## Net spin moment per atom, volume per atom, density of states near the Fermi level and degree of spin polarisation near the Fermi level of crystals of three elements: calculated values

In the table that follows, 11 crystals of three elements are listed together with their net spin moment per atom, volume per atom, density of states near the Fermi level and degree of spin polarisation near the Fermi level. These values were not measured but calculated, with PBEsol in VASP.

```
crystal,structure,net moment per atom (μB),volume per atom (Å³),DOS within 0.2 eV of the Fermi level (states/eV per atom),degree of spin polarisation (%)
VBiTe4,P2/m,0.14,28.628,0.590,36.4
TaCrTe4,Cmmm,0.45,26.686,0.591,23.2
V2SbTe,P-6m2,0.83,20.064,0.775,39.5
V3Sb2Se3,P-62m,0.45,19.456,0.765,52.4
VAlS3,R32,0.40,16.823,0.518,99.3
CuSnO2,Imma,0.08,16.695,0.460,11.6
Al3FePt4,P3m1,0.31,14.347,0.529,16.7
Mn3Fe3Sn2,P-6m2,1.39,13.183,0.784,27.3
Mn2Co3Pt3,Pmm2,1.32,12.624,1.469,17.1
Na2CuO2,P-3m1,0.20,11.730,0.424,97.1
MnFe4Co,Pm,1.94,10.819,1.178,21.1
```

As a tendency, the density of states near the Fermi level increased along with the net spin moment per atom across the table. An exception was found in VAlS3 and VBiTe4. Although the net spin moment per atom was larger for VAlS3 (0.40 μB) than for VBiTe4 (0.14 μB), the density of states near the Fermi level of VAlS3 was lower: 0.518 states/eV per atom against 0.590 states/eV per atom. The density of states near the Fermi level ranged from 0.424 states/eV per atom for Na2CuO2 to 1.469 states/eV per atom for Mn2Co3Pt3. The 3 crystals that contain manganese had a mean density of states near the Fermi level of 1.144 states/eV per atom, the others one of 0.582 states/eV per atom.